# The substitution energy and distance to the site's neighbours of point defects in crystals that contain tantalum

Using UPET with PET-OMAD-S, the substitution energy and distance to the site's neighbours were calculated for 7 point defects in crystals that contain tantalum, and the results are gathered in the table.

| crystal | crystal structure | defect | substitution energy (eV) | mean distance to neighbours (Å) |
|---|---|---|---|---|
| ScTaMo4 | F-43m | Hf-doped, cell of 24 atoms | -0.32 | 3.1112 |
| TaWSi4 | C2/m | Zr-doped, cell of 36 atoms | 0.27 | 2.7016 |
| TaSiAs | P4/nmm | Ge-doped, cell of 24 atoms | 0.52 | 2.5848 |
| TaAl3 | Cmmm | W-doped, cell of 36 atoms | 0.62 | 2.8063 |
| Ta | bcc | Sc-doped, cell of 32 atoms | 0.70 | 2.8903 |
| TaS2 | – | P-doped, sheet, cell of 36 atoms | 1.60 | 2.4613 |
| ZrTaC2 | P4/mmm | Mo-doped, −1.6% biaxial strain in the (001) plane, cell of 32 atoms | 1.69 | 2.2865 |

Looking down the table, the crystals with a larger distance to the site's neighbours mostly show a lower substitution energy. Sc-doped Ta does not fit this tendency: its distance to the site's neighbours is larger than that of Zr-doped TaWSi4 (2.8903 Å against 2.7016 Å), yet its substitution energy is higher (0.70 eV against 0.27 eV). Of all entries, Hf-doped ScTaMo4 shows the largest distance to the site's neighbours, 3.1112 Å, and Mo-doped ZrTaC2 the smallest, 2.2865 Å.

All defects considered here are neutral. Their energies are for atoms exchanged with the pure elements.